# Table of volume per atom and density for crystals of space group Pmm2

Below are 12 crystals of space group Pmm2. Their volume per atom and density come from calculations with PBE in VASP. Unlike the other columns, the mean atomic mass is not calculated. It is taken from the formula.

```
crystal,volume per atom (Å³),density (g/cm³),mean atomic mass (u)
CdSe4,36.94,3.85,85.7
SrNb,26.65,5.62,90.3
Ga3AlAs4,23.71,4.69,67.0
Mg2BeS3,23.66,1.80,25.6
Zr2AlSe4,23.46,5.31,75.0
HfGe3,18.38,8.95,99.1
B4Sb3As,17.25,5.82,60.4
Ga4SbN3,15.11,6.08,55.3
Li4BrF3,12.79,2.67,20.6
ZrAl3B3N,10.84,4.19,27.3
B,7.91,2.27,10.8
MoH3,6.14,6.69,24.7
```

Of all the crystals, CdSe4 has the largest volume per atom (36.94 Å³). MoH3 has the smallest volume per atom (6.14 Å³). There is a trend in the table. Crystals with a higher mean atomic mass tend to have a larger volume per atom. Compare HfGe3 with Ga3AlAs4. The mean atomic mass is higher for HfGe3 (99.1 u) than for Ga3AlAs4 (67.0 u). But the volume per atom of HfGe3 (18.38 Å³) is smaller than that of Ga3AlAs4 (23.71 Å³). The 3 crystals that contain boron have a mean volume per atom of 12.00 Å³. For the rest, the mean is 20.76 Å³.